This entry lists 16 point defects in crystals that contain cadmium together with their defect formation energy and gap between filled and empty levels, which I obtained from r2SCAN calculations in the unnamed code.

```
crystal	crystal structure	defect	defect formation energy (eV)	gap between filled and empty levels (eV)
CdPtF6	R-3	Cd vacancy, cell of 31 atoms	7.013	0.00
ZnCd3O4	P-43m	Cd vacancy, cell of 31 atoms	5.401	0.00
ZnCdO2	Cm	Cd vacancy, +3% biaxial strain in the (10-10) plane, cell of 35 atoms	5.110	0.00
Cd4Hg2Se5S	Cm	Cd vacancy (site 1 of 4), cell of 35 atoms	3.470	0.00
Zn3Cd2Te2S3	R3m	S vacancy (site 2 of 3), cell of 29 atoms	3.409	0.85
Mg2ZnCdTe4	Cm	Te vacancy (next to 1 Cd, 2 Mg and 1 Zn), cell of 31 atoms	3.370	1.74
Cd6TeSe2S3	Cm	Se vacancy (site 2 of 2), cell of 35 atoms	3.169	1.38
MgZnCd2S4	P3m1	S vacancy (next to 3 Cd and 1 Zn), cell of 31 atoms	2.928	1.81
ZnCd3Te2S2	Cmm2	Cd vacancy (site 1 of 2), cell of 31 atoms	2.672	0.75
HgCdTe2	P3m1	Te-on-Cd antisite, cell of 36 atoms	2.441	0.28
ZnCdTe2	R3m	Te interstitial, cell of 29 atoms	1.738	1.21
Cd6SnO8	Fm-3m	O interstitial, cell of 31 atoms	1.599	0.35
CdAg2GeTe4	I-4	Ag vacancy (site 1 of 2), cell of 31 atoms	0.658	0.00
Zn2CdHg3Se3S3	P31m	S-on-Se antisite, cell of 36 atoms	-0.099	0.54
ZnCd5Se3S3	P3m1	Li interstitial, cell of 49 atoms	-0.177	0.00
Cd2SnS3	P-3m1	Cd-on-Sn antisite, cell of 24 atoms	-0.695	0.00
```

Of all entries, the Cd vacancy in CdPtF6 comes out with the highest defect formation energy (7.013 eV), while the Cd-on-Sn antisite in Cd2SnS3 has the lowest (-0.695 eV). As far as I can tell, the defect formation energy and the gap between filled and empty levels vary independently in this table. The S vacancy in Zn3Cd2Te2S3 and the Te vacancy in Mg2ZnCdTe4 have nearly the same defect formation energy (3.409 eV and 3.370 eV), but clearly different values of gap between filled and empty levels: 0.85 eV and 1.74 eV.

For the defect energies I assume neutral defects and atoms exchanged with the pure elements.